## Crystals that contain arsenic: minimum direct gaps

For 16 crystals that contain arsenic I ran WC calculations in FLEUR. The table shows the resulting minimum direct gaps. I took the crystal structures from an earlier relaxation with PBE and did not relax them again. The mean atomic mass column comes straight from the chemical formula, not from the calculations.

| crystal | minimum direct gap (eV) | mean atomic mass (u) |
|---|---|---|
| Cs2PdAs2 (Cmcm) | 0.98 | 104 |
| GaInAsP (I2_12_12_1) | 0.18 | 73 |
| Ga3AlAs4 (Amm2) | 0.27 | 67 |
| AlIn2AsP2 (P3m1) | 0.69 | 66 |
| Al2SbAs (P-4m2) | 0.59 | 63 |
| AlInAsP (Pmm2) | 0.80 | 62 |
| GaAlAs2 (P-4m2) | 0.74 | 62 |
| Ga2AsP (R3m) | 0.62 | 61 |
| Ga2AsP (P-4m2) | 0.69 | 61 |
| Ga4AsP3 (Cm) | 1.03 | 56 |
| Mg3As2 (Pn-3m) | 0.57 | 45 |
| BAs (zinc blende) | 3.23 | 43 |
| Al2AsP (R3m) | 2.04 | 40 |
| Al2AsP (P3m1) | 1.79 | 40 |
| Al3AsP2 (I-4m2) | 1.77 | 36 |
| CaAs2O6 (P-31m) | 3.55 | 32 |

In general, the minimum direct gap goes down as the mean atomic mass goes up. Where the mean atomic mass is higher, the minimum direct gap tends to be smaller. One case that doesn't fit is Cs2PdAs2 compared with Mg3As2. The mean atomic mass of Cs2PdAs2 is 104 u and that of Mg3As2 is 45 u, but the minimum direct gap of Cs2PdAs2 (0.98 eV) is larger than the 0.57 eV of Mg3As2. Of all the entries, CaAs2O6 comes out with the largest minimum direct gap (3.55 eV), while the smallest minimum direct gap belongs to GaInAsP (0.18 eV).

Calculations of this kind don't tell you whether all of these crystals can actually be made, and some of them exist only on paper.